**Computed change in volume per atom and distance to the site's neighbours for point defects in crystals that contain oxygen**

In this section I turn to 11 point defects in crystals that contain oxygen. Their change in volume per atom and distance to the site's neighbours, as listed below, come from calculations with PBEsol that I carried out in VASP 6.6.1.

| crystal | crystal structure | defect | change in volume (%) | mean distance to neighbours (Å) |
|---|---|---|---|---|
| RuO2 | rutile | 25% Cl | 16.37 | 2.3470 |
| LiTiO2 | R-3m | 14.3% Bi | 7.62 | 2.2830 |
| Na2Zn2O3 | P4_32_12 | Cl-doped, cell of 28 atoms | 6.90 | 2.3704 |
| Mg2Zn3O5 | I-4m2 | 10% F | 2.97 | 2.1337 |
| ScGa2InO6 | R3 | 8.33% N | 1.02 | 2.1152 |
| SiGeO4 | Cmmm | N-doped, cell of 24 atoms | 0.79 | 1.8622 |
| Ta2VO6 | P4_2/mnm | Rh-doped, cell of 36 atoms | 0.63 | 2.1356 |
| AlAgO2 | P6_3/mmc | N-doped, cell of 32 atoms | 0.13 | 1.9463 |
| NaRhO2 | R-3m | 14.3% Ni | -0.63 | 2.0781 |
| ZrHfTi2O8 | Imm2 | 16.7% Al | -0.68 | 1.9514 |
| Ta2O5 | Cmmm | 25% W | -1.11 | 1.9507 |

- The distance to the site's neighbours ranges from 1.8622 Å for N-doped SiGeO4 to 2.3704 Å for Cl-doped Na2Zn2O3.
- By and large, change in volume per atom and distance to the site's neighbours move in the same direction in this table.
- I note an exception in N-doped SiGeO4 and NaRhO2 with 14.3% Ni. Although N-doped SiGeO4 has a larger change in volume per atom (0.79 %) than NaRhO2 with 14.3% Ni (-0.63 %), its distance to the site's neighbours of 1.8622 Å is smaller than the 2.0781 Å found for NaRhO2 with 14.3% Ni.
- A further exception concerns ScGa2InO6 with 8.33% N and Rh-doped Ta2VO6: ScGa2InO6 with 8.33% N has the larger change in volume per atom (1.02 % against 0.63 %), yet its distance to the site's neighbours of 2.1152 Å is smaller than the 2.1356 Å of Rh-doped Ta2VO6.